# Surface energy and mean nearest-neighbour distance across films that contain platinum

Values for surface energy and mean nearest-neighbour distance of 9 films that contain platinum come from PBE calculations run in Quantum ESPRESSO.

\begin{tabular}{lrrrr}
\hline
crystal & crystal structure & film & surface energy (J/m²) & mean nearest-neighbour distance (Å) \\
\hline
K2PtCl6(111) & Fm-3m & 17.3 Å & 0.1 & 2.59 \\
PtIrGe2(010) & Pmc2\_1 & 6.3 Å & 1.6 & 2.43 \\
PtSb2(001) & Pa-3 & 6.5 Å & 0.7 & 2.63 \\
PdPtS2(100) & P2/m & 15.3 Å & 0.6 & 2.31 \\
LaPtGe(110) & I4\_1md & 7.6 Å & 1.0 & 2.68 \\
Zr2NiPtSn2(11-20) & R3m & 8.9 Å & 1.7 & 2.61 \\
ZrPtGe2(100) & Pmn2\_1 & 4.1 Å & 1.1 & 2.64 \\
PdPtSn8(100) & C222 & 9.8 Å & 0.7 & 2.73 \\
Cs2PtI3Cl3(11-20) & R3m & 16.1 Å & 0.1 & 2.76 \\
\hline
\end{tabular}

Sorting by the mean nearest-neighbour distance does not sort the surface energy in any clear way.